### Fermi velocity and density of states near the Fermi level of crystals of three elements from calculation

We calculated the Fermi velocity and density of states near the Fermi level of 21 crystals of three elements with PBE, using SIESTA, and collect the results in the table below. The mean atomic mass listed in the table is not a calculated quantity but follows directly from the chemical formula.

```
crystal,structure,mean atomic mass (u),mean Fermi velocity (×10⁵ m/s),DOS within 0.2 eV of the Fermi level (states/eV per atom)
MgZn2Pd,Heusler,65,11.95,0.28
LuInAu2,Heusler,171,9.02,0.41
Ga2PdPt,P4/mmm,110,8.50,0.34
MnPdSb,half-Heusler,94,7.58,0.32
HfMoN2,P4/mmm,76,4.87,0.63
MnNiAs2,P-3m1,66,4.83,0.59
Cu2SO,R-3m,44,4.73,0.53
MoSiC,I4mm,45,4.56,0.47
Nb2SeS,P-6m2,74,4.37,0.77
MnGaNi2,Heusler,61,4.32,0.69
ScVC2,R-3m,30,4.07,0.22
CoNiW2,Pmmm,121,3.75,0.71
NbAlCo2,P4/mmm,59,3.67,0.77
TaNbP2,P-6m2,84,3.55,0.61
TiNiCu,I4mm,57,3.49,0.48
NiRhRu,P3m1,88,3.30,1.55
NiCu2Pt,P3m1,95,3.17,1.00
TiWC,R3m,81,2.58,0.70
Ti2AlRu,P4/mmm,56,2.14,1.03
CoNi2Ru,F-43m,69,1.81,1.37
VCo2Sn,Heusler,72,1.66,0.92
```

Among the crystals considered, MgZn2Pd has the highest Fermi velocity (11.95 ×10⁵ m/s), whereas VCo2Sn has the lowest Fermi velocity (1.66 ×10⁵ m/s). A higher Fermi velocity is, for most of the crystals, accompanied by a lower density of states near the Fermi level.

For HfMoN2 and ScVC2 the trend is reversed: HfMoN2 has the higher Fermi velocity of the two (4.87 ×10⁵ m/s against 4.07 ×10⁵ m/s), while its density of states near the Fermi level is higher (0.63 states/eV per atom against 0.22 states/eV per atom). Another deviation is found when Nb2SeS is compared with TiNiCu. The higher Fermi velocity belongs to Nb2SeS (4.37 ×10⁵ m/s, compared with 3.49 ×10⁵ m/s for TiNiCu), but the density of states near the Fermi level of Nb2SeS, 0.77 states/eV per atom, is higher than that of TiNiCu, 0.48 states/eV per atom. The 3 crystals that contain palladium have a mean Fermi velocity of 9.34 ×10⁵ m/s, compared with 3.88 ×10⁵ m/s for the remaining crystals.